**Young's modulus and bulk modulus of crystals of space group Im-3m**

Each of the 7 crystals of space group Im-3m in the table has its Young's modulus and bulk modulus listed, as calculated with MACE-MPA-0 in MACE.

```
crystal,Young's modulus (GPa),bulk modulus (GPa)
Fe4Co3Ni,230.3,199.07
Ga4Co,120.0,88.28
Mn3AlIr4,224.6,251.10
Zn3Ni12Ge,175.4,163.65
Ti12Al3InN4,209.7,142.66
Al4NiCu3,97.0,137.74
GeAs3,111.8,77.68
```

The bulk modulus and the Young's modulus tend to rise together: a higher bulk modulus usually comes with a higher Young's modulus. An exception appears with Mn3AlIr4 (bulk modulus 251.10 GPa, Young's modulus 224.6 GPa) and Fe4Co3Ni (bulk modulus 199.07 GPa, Young's modulus 230.3 GPa): the crystal with the higher bulk modulus, Mn3AlIr4, has the lower Young's modulus. Of all entries, Fe4Co3Ni has the highest Young's modulus (230.3 GPa) and Al4NiCu3 the lowest Young's modulus (97.0 GPa).